## Calculated densities of states near the Fermi level for crystals of two elements

For 8 crystals of two elements, the table gives the densities of states near the Fermi level as calculated with WC in FLEUR MaX-R8.1. The calculations start from crystal structures that PBE has already relaxed. The formula gives the mean atomic mass directly, independent of the calculations.

| crystal | structure | mean atomic mass (u) | DOS within 0.2 eV of the Fermi level (states/eV per atom) |
|---|---|---|---|
| TaNb3 | Fm-3m | 114.92 | 1.509 |
| Ni2B | I4/mcm | 42.73 | 0.624 |
| CrSb | NiAs type | 86.88 | 0.575 |
| GaC | P6_3/mmc | 40.87 | 0.393 |
| Ge3Sn | R3m | 84.15 | 0.088 |
| Al2Cu | I4/mmm | 39.17 | 0.345 |
| Co2Cu | P4/mmm | 60.47 | 1.463 |
| Ag2F | CdI2 type | 78.25 | 0.130 |

Knowing the density of states near the Fermi level of a crystal in this table tells us little about its mean atomic mass. The density of states near the Fermi level ranges from 0.088 states/eV per atom for Ge3Sn to 1.509 states/eV per atom for TaNb3.